### Crystals that contain arsenic and their calculated volume per atom, bulk modulus and Young's modulus

We calculated the volume per atom, bulk modulus and Young's modulus of 9 crystals that contain arsenic with PET-MAD-S 1.6 as implemented in UPET, and the table that follows reports the values obtained. The column giving the mean atomic mass is determined by the formula of each crystal rather than by the calculations.

```
crystal               volume per atom (Å³)  bulk modulus (GPa)  mean atomic mass (u)  Young's modulus (GPa)
BeGeAsP (I2_12_12_1)                 18.71                  76                    47                    135
Al2GaBAs4 (P-42m)                    20.33                  78                    54                    130
MgCdSi2As4 (I-4)                     23.69                  62                    62                     83
AlGaInAs2P (Cc)                      23.68                  66                    65                     94
Al4In4Sb3AsP4 (R3m)                  26.64                  59                    71                     74
Ga5Sb2AsP2 (Pm)                      24.01                  61                    73                     95
In3SbAsN (P3m1)                      25.52                  60                    93                     57
Zn2Pb2As3P (R3m)                     25.97                  54                   100                     74
TaMoAs3 (C2/m)                       18.50                 108                   100                    177
```

Of all the crystals listed, Al4In4Sb3AsP4 shows the largest volume per atom (26.64 Å³) and TaMoAs3 the smallest (18.50 Å³). A general tendency emerges from the data, in that a lower bulk modulus is usually found in crystals with a larger volume per atom.

Not all crystals follow the trend, as Al2GaBAs4 and BeGeAsP show. The volume per atom is larger for Al2GaBAs4 (20.33 Å³ versus 18.71 Å³), but the bulk modulus of Al2GaBAs4, 78 GPa, is higher than that of BeGeAsP, 76 GPa. For the 3 crystals that contain antimony, the mean volume per atom is 25.39 Å³, and for all other crystals in the table it is 21.81 Å³. For BeGeAsP the volume per atom is 18.71 Å³ and for TaMoAs3 it is 18.50 Å³, so the two hardly differ, yet the bulk modulus amounts to 76 GPa in the first case and 108 GPa in the second.